This file covers 15 crystals of space group P-4m2. Their elastic constant C13, minimum optical phonon frequency and Young's modulus are results of calculations with PET-OMat-S in UPET, not measured values.

```
crystal,C13 (GPa),min. optical phonon at Γ (cm⁻¹),Young's modulus (GPa)
Li2FeTe2,16,68,30
LiAgSnSb2,31,31,35
Zn2TeS,39,64,66
MgCuS2,62,100,32
Mn3FeNi3Pt,65,99,176
Sc3Ta3Cd2,79,80,97
MnFeNi3Ir3,109,100,271
Mn3Co3Pt2,112,89,208
Ta6AlPt,120,54,192
Cd2Co3Ni3C2,128,91,193
AlFeCo3Pd3,128,96,130
TiSiC2,129,242,136
Co4Ni3W,167,132,260
FeNi3Pt4,169,79,217
TiV3W8,175,86,196
```

The elastic constant C13 and the Young's modulus broadly increase together: where the elastic constant C13 is higher, the Young's modulus is usually higher. One case that departs from this is TiSiC2, whose elastic constant C13 of 129 GPa exceeds the 109 GPa of MnFeNi3Ir3, while its Young's modulus of 136 GPa is lower than the 271 GPa of MnFeNi3Ir3. Within the table, the elastic constant C13 is highest for TiV3W8, at 175 GPa, and lowest for Li2FeTe2, at 16 GPa.